Films with (10-10) faces compared by minimum direct gap and ionisation energy

This table covers 16 films with (10-10) faces. It shows minimum direct gap and ionisation energy. Each value is a PBE result from VASP.

```
crystal            crystal structure                     film  minimum direct gap (eV)  ionisation energy (eV)
LaCl3(10-10)                  P6_3/m                   13.2 Å                    3.760                     7.7
Cs2BrCl(10-10)                  R-3m                    7.4 Å                    3.619                     5.0
SiC(10-10)                    P6_3mc          5.4 Å, H-capped                    3.165                     5.1
SiO2(10-10)                   P3_121                    7.2 Å                    2.000                     7.5
AlInS3(10-10)                    R-3                    5.5 Å                    1.763                     6.4
GaN(10-10)                         –  11 Å, Ga at the surface                    1.490                     5.7
AlAuO2(10-10)               P6_3/mmc                   10.2 Å                    1.291                     4.9
Ga5InAs3P3(10-10)               P31m                   12.0 Å                    1.280                     5.2
CdTe(10-10)                        –  12 Å, Te at the surface                    1.188                     5.3
PbSnS2(10-10)                   R-3m                    3.6 Å                    1.021                     4.3
Cd3Te2S(10-10)                     –   12 Å, S at the surface                    0.959                     5.5
SiGe(10-10)                 wurtzite         10.3 Å, H-capped                    0.860                     4.4
GaAs(10-10)                 wurtzite                   10.6 Å                    0.840                     4.9
Si(10-10)                   P6_3/mmc         16.7 Å, H-capped                    0.640                     4.5
Pb3Te2S(10-10)                 P-3m1                   15.6 Å                    0.555                     4.5
Ba3BiN(10-10)               P6_3/mmc                   13.5 Å                    0.431                     3.1
```

Look at ionisation energy and minimum direct gap side by side. A higher ionisation energy usually comes with a larger minimum direct gap. One exception is GaN(10-10) compared with Cs2BrCl(10-10). The ionisation energy of GaN(10-10) is higher (5.7 eV against 5.0 eV). Its minimum direct gap, 1.490 eV, is still smaller than the 3.619 eV of Cs2BrCl(10-10). Another case goes against the trend. Compare Cd3Te2S(10-10) with AlAuO2(10-10). For ionisation energy, Cd3Te2S(10-10) leads with 5.5 eV, while AlAuO2(10-10) has 4.9 eV. For minimum direct gap, the order does not follow: Cd3Te2S(10-10) has 0.959 eV, AlAuO2(10-10) has 1.291 eV, so the value for Cd3Te2S(10-10) is smaller. Of all the crystals here, LaCl3(10-10) has the largest minimum direct gap. Its value is 3.760 eV. The smallest minimum direct gap is that of Ba3BiN(10-10), 0.431 eV.